For 12 point defects in crystals that contain indium, the outward shift of the neighbours, defect formation energy and maximum shift of a host atom were calculated with PET-OMat-S, using UPET 0.3.1. The results are given in the following table.

| crystal | crystal structure | defect | mean outward shift of neighbours (Å) | defect formation energy (eV) | max. shift of a host atom (Å) |
|---|---|---|---|---|---|
| YSc2InN4 | R-3m | In-on-Sc antisite, cell of 32 atoms | 0.1 | 4.50 | 0.070 |
| Al3InSb2As2 | Pmm2 | In-on-As antisite (next to 2 Al and 2 In), cell of 32 atoms | 0.1 | 2.15 | 0.229 |
| Ga3In2Sb5 | R3m | Ga-on-Sb antisite (site 1 of 5), cell of 30 atoms | -0.1 | 1.00 | 0.179 |
| InAlSb2 | Pmn2_1 | In-on-Al antisite, cell of 32 atoms | 0.1 | 0.05 | 0.133 |
| Al3GaIn2As6 | C2/m | Al vacancy (site 2 of 2), cell of 35 atoms | -0.1 | 1.01 | 0.842 |
| AlGa2In2N5 | R3m | Al-on-In antisite (site 2 of 2), cell of 40 atoms | -0.1 | -2.63 | 0.157 |
| In2Cu2SeS3 | C2 | S vacancy (site 1 of 2), cell of 31 atoms | 0.1 | 1.77 | 0.618 |
| GaInCu2O4 | P-3m1 | Cu vacancy, cell of 31 atoms | 0.1 | 0.87 | 0.085 |
| LiInTe2 | P3m1 | Li-on-In antisite, cell of 36 atoms | 0.0 | 0.36 | 0.189 |
| Ga3In2P3S3 | Pmm2 | P vacancy (next to 4 Ga), cell of 32 atoms | -0.2 | 3.07 | 0.517 |
| ScAlGaInN4 | P2/m | In-on-Al antisite, cell of 32 atoms | 0.1 | 3.36 | 0.136 |
| Sc5InN6 | P2/m | In-on-Sc antisite (site 3 of 3), cell of 24 atoms | 0.0 | 4.62 | 0.056 |

The highest defect formation energy in the table is that of the In-on-Sc antisite in Sc5InN6, at 4.62 eV, and the lowest is that of the Al-on-In antisite in AlGa2In2N5, at -2.63 eV. No clear connection between the defect formation energy and the maximum shift of a host atom is apparent in these data. Energies are stated for neutral defects, where atoms are exchanged with the pure elements.